We calculated density and lattice parameter a for 13 crystals of the Cu3Au type. The runs used PBEsol in VASP. Results are in the table. Mean atomic mass comes from the chemical formula, not from the calculations.

```
crystal	mean atomic mass (u)	density (g/cm³)	a (Å)
HfH3	45.4	10.6	3.05
Ti3Nb	59.1	5.8	4.07
Rh3Ir	125.2	15.2	3.79
TiH3	12.7	3.6	2.85
Pd3B	82.5	10.7	3.71
Ca3Mg	36.1	1.7	5.21
TaSi3	66.3	7.7	3.86
Fe3W	87.8	12.8	3.57
Ni3Si	51.0	8.2	3.46
ZrH3	23.6	5.3	3.09
GaGe3	71.9	6.5	4.20
ScGa3	63.5	6.3	4.05
Fe3Ge	60.0	8.7	3.58
```

- Crystals with a higher density mostly have a higher mean atomic mass as well.
- HfH3 and GaGe3 do not fit. With 10.6 g/cm³ against 6.5 g/cm³, HfH3 has the higher density. Its mean atomic mass, 45.4 u, is nonetheless lower than that of GaGe3, 71.9 u.
- More room per atom explains the result. The volume per atom is 18.47 Å³ for GaGe3 and 7.12 Å³ for HfH3. With density equal to mean atomic mass over volume per atom, GaGe3 ends up less dense than HfH3 despite its heavier atoms.
- Rh3Ir has the highest density in the table, at 15.2 g/cm³. Ca3Mg has the lowest, at 1.7 g/cm³.